The 6 films that contain zinc in the table are listed with their ionisation energy and electron affinity. These were obtained from calculations with PBEsol+D3(BJ) in SIESTA.

```
crystal         crystal structure    film  ionisation energy (eV)  electron affinity (eV)
ZnCdSe2(11-20)                R3m   4.1 Å                   5.761                     3.4
CdZnS2(11-20)                P3m1   7.9 Å                   6.256                     3.9
MgZnO2(110)                P4/mmm  12.7 Å                   4.393                     2.8
Mg4ZnO5(001)                 Immm  22.1 Å                   4.294                     2.4
Zn2AsBr(11-20)                R3m   4.1 Å                   5.630                     3.0
ZnO(10-10)               wurtzite  11.2 Å                   5.760                     4.7
```

Highest value of electron affinity: ZnO(10-10), 4.7 eV. Lowest value: Mg4ZnO5(001), 2.4 eV. The electron affinity and the ionisation energy tend to rise together. Compare ZnO(10-10) with ZnCdSe2(11-20): the electron affinity is 4.7 eV and 3.4 eV, so ZnO(10-10) has the larger electron affinity. The ionisation energy of ZnO(10-10) (5.760 eV) is nevertheless lower than that of ZnCdSe2(11-20) (5.761 eV).